Listed are 9 films that contain chromium with their density of states near the Fermi level and net spin moment per atom, as calculated with LDA in CP2K 2026.2. Structural relaxation preceded these calculations and was done with PBEsol.

```json
[
  {"crystal": "CrTe(10-10)", "crystal structure": "NiAs type", "film": "7.0 Å", "DOS within 0.2 eV of the Fermi level (states/eV per atom)": 0.457, "net moment per atom (μB)": 1.95},
  {"crystal": "Cr2SbTe(11-20)", "crystal structure": "P-6m2", "film": "6.0 Å", "DOS within 0.2 eV of the Fermi level (states/eV per atom)": 0.573, "net moment per atom (μB)": 1.66},
  {"crystal": "CrSn2(0001)", "crystal structure": "P6_422", "film": "9.9 Å", "DOS within 0.2 eV of the Fermi level (states/eV per atom)": 0.789, "net moment per atom (μB)": 1.05},
  {"crystal": "ZnCrTe2(11-20)", "crystal structure": "R-3m", "film": "7.9 Å", "DOS within 0.2 eV of the Fermi level (states/eV per atom)": 0.425, "net moment per atom (μB)": 0.97},
  {"crystal": "MnCrAs2(010)", "crystal structure": "Pmc2_1", "film": "18.2 Å", "DOS within 0.2 eV of the Fermi level (states/eV per atom)": 0.675, "net moment per atom (μB)": 0.92},
  {"crystal": "CrMoSi2(001)", "crystal structure": "P2_1", "film": "4.7 Å", "DOS within 0.2 eV of the Fermi level (states/eV per atom)": 0.876, "net moment per atom (μB)": 0.01},
  {"crystal": "Ti8Cr4C3O3(110)", "crystal structure": "–", "film": "7 Å, Cr at the surface", "DOS within 0.2 eV of the Fermi level (states/eV per atom)": 1.346, "net moment per atom (μB)": 0.00},
  {"crystal": "Cr6Co(111)", "crystal structure": "–", "film": "11 Å, Co at the surface", "DOS within 0.2 eV of the Fermi level (states/eV per atom)": 1.208, "net moment per atom (μB)": 0.00},
  {"crystal": "ZrCrCN(11-20)", "crystal structure": "P3m1", "film": "9.1 Å", "DOS within 0.2 eV of the Fermi level (states/eV per atom)": 0.747, "net moment per atom (μB)": 0.00}
]
```

The mean net spin moment per atom is 1.53 μB for the 3 crystals that contain tellurium and 0.33 μB for the remainder. A larger net spin moment per atom generally goes with a lower density of states near the Fermi level in this set. The trend does not hold for Cr2SbTe(11-20) and ZnCrTe2(11-20). With 1.66 μB against 0.97 μB, the net spin moment per atom of Cr2SbTe(11-20) is larger, while its density of states near the Fermi level, 0.573 states/eV per atom against 0.425 states/eV per atom, is higher.